# Table of minimum direct gap and effective hole mass for crystals of space group P3m1 that contain phosphorus

Calculated values, MS2 in GPAW: minimum direct gap and effective hole mass for 6 crystals of space group P3m1 that contain phosphorus, one row per crystal.

\begin{tabular}{lrr}
\hline
crystal & minimum direct gap (eV) & hole mass (mₑ) \\
\hline
AlIn2AsP2 & 1.1 & 0.20 \\
AlB2AsP2 & 2.1 & 0.37 \\
AlGa2AsP2 & 1.8 & 0.22 \\
Al3As2P & 2.8 & 0.32 \\
Al3AsP2 & 2.9 & 0.35 \\
AlInP2 & 2.1 & 0.34 \\
\hline
\end{tabular}

- The effective hole mass and the minimum direct gap tend to rise together in this table, although a few rows break the pattern.
- AlB2AsP2 and Al3As2P do not fit the trend: effective hole mass 0.37 mₑ against 0.32 mₑ, yet minimum direct gap 2.1 eV against 2.8 eV, so the minimum direct gap of AlB2AsP2 is smaller.
- The effective hole mass runs from 0.20 mₑ for AlIn2AsP2 up to 0.37 mₑ for AlB2AsP2.